### Worked example: Fermi velocity, volume per atom and density of crystals of space group I4/mmm

Here 14 crystals of space group I4/mmm are set out with their Fermi velocity, volume per atom and density. None of these figures is measured: each was computed with PBE in GPAW.

```
crystal  mean Fermi velocity (×10⁵ m/s)  volume per atom (Å³)  density (g/cm³)
Zr2Zn                             3.170                 20.42              6.7
ScAu2                             5.694                 18.79             12.9
InCo2Ni                           2.237                 13.18              9.2
Hf2Zn                             3.891                 19.88             11.8
Mg2Zn                            11.652                 19.64              3.2
Al3Mo                             2.997                 15.21              4.8
AlAu2                            11.832                 17.07             13.6
LiAg3                            10.641                 17.10              8.0
Ti2Pd                             4.037                 16.19              6.9
Al2Cd                            13.450                 18.88              4.9
Ag3W                              2.185                 17.00             12.4
TiAu2                             2.339                 17.32             14.1
CdCu2                            11.200                 14.87              8.9
TiAl3                             4.593                 15.94              3.4
```

No clear tendency links the Fermi velocities to the volumes per atom of these crystals. Taking the 3 crystals that contain zinc on their own, we find a mean volume per atom of 19.98 Å³. For the remainder the mean is 16.50 Å³.